# Maximum atomic spin moment and maximum gap near the Fermi level of point defects in crystals that contain titanium, a worked exercise

We begin with a table of 9 point defects in crystals that contain titanium, giving the maximum atomic spin moment and maximum gap near the Fermi level of each as calculated with r2SCAN in the program VASP 6.6.1.

```
crystal     crystal structure                                      defect  max. spin moment of an atom (μB)  max. gap near the Fermi level (eV)
TiMnO3                    R-3                  In-doped, cell of 40 atoms                             4.436                               1.501
NaTi2BiO6                  R3                Bi vacancy, cell of 39 atoms                             0.190                               1.652
BaTiO3                   P4mm  O vacancy (next to 1 Ti), cell of 29 atoms                             0.227                               2.188
TiO2                   rutile                                    3.12% Br                             0.149                               2.175
Ba2SrTi3O9                 Pm  Ba vacancy (site 1 of 2), cell of 29 atoms                             0.222                               2.300
TiSiC2                   P3m1                  Nb-doped, cell of 36 atoms                             0.137                               0.710
ZrTiPb2O6                Pmm2                                     16.7% F                             0.861                               2.486
TiGeO4                 I4_1/a                   V-doped, cell of 24 atoms                             1.032                               0.997
ZrHfTi2O8                Cmm2                                       25% V                             0.980                               0.870
```

At one end of the range of maximum gaps near the Fermi level stands ZrTiPb2O6 with 16.7% F, with 2.486 eV. At the other end is Nb-doped TiSiC2, with 0.710 eV. No clear tendency links the maximum gaps near the Fermi level to the maximum atomic spin moments of these crystals.